# Point defects in crystals that contain boron: density of states near the Fermi level and maximum atomic spin moment

We calculated the density of states near the Fermi level and maximum atomic spin moment of 12 point defects in crystals that contain boron with r2SCAN, using VASP. The table shows the results. All structures used here had first been relaxed with PBEsol.

```
crystal  crystal structure                                       defect  DOS within 0.4 eV of the Fermi level (states/eV per atom)  max. spin moment of an atom (μB)
YCo4B               P6/mmm                   Hf-doped, cell of 36 atoms                                                      0.794                               1.8
Fe5SiB2             I4/mcm                   Ga-doped, cell of 32 atoms                                                      0.546                               2.5
Mn2AlB2               Cmmm                                        25% C                                                      0.445                               1.7
Co2B                I4/mcm                   Cl-doped, cell of 24 atoms                                                      0.770                               1.3
CrB2                P6/mmm                 Cr vacancy, cell of 23 atoms                                                      0.458                               2.1
EuB6                 Pm-3m                   Sr-doped, cell of 28 atoms                                                      0.543                               6.4
UWB4                  Cmmm            U-on-W antisite, cell of 24 atoms                                                      0.568                               1.7
Fe6Ge2B              P-62m  Fe vacancy (13-fold site), cell of 26 atoms                                                      0.486                               2.5
FeNiB2                C2/m          Fe-on-Ni antisite, cell of 24 atoms                                                      0.441                               1.4
AlFe2B2               Cmmm                                        10% C                                                      0.220                               1.6
FeCo2B                Pnma                                       25% Mn                                                      0.614                               3.2
MnB2                P6/mmm             H interstitial, cell of 25 atoms                                                      0.195                               2.8
```

Comparing the maximum atomic spin moment with the density of states near the Fermi level across the table reveals no clear pattern.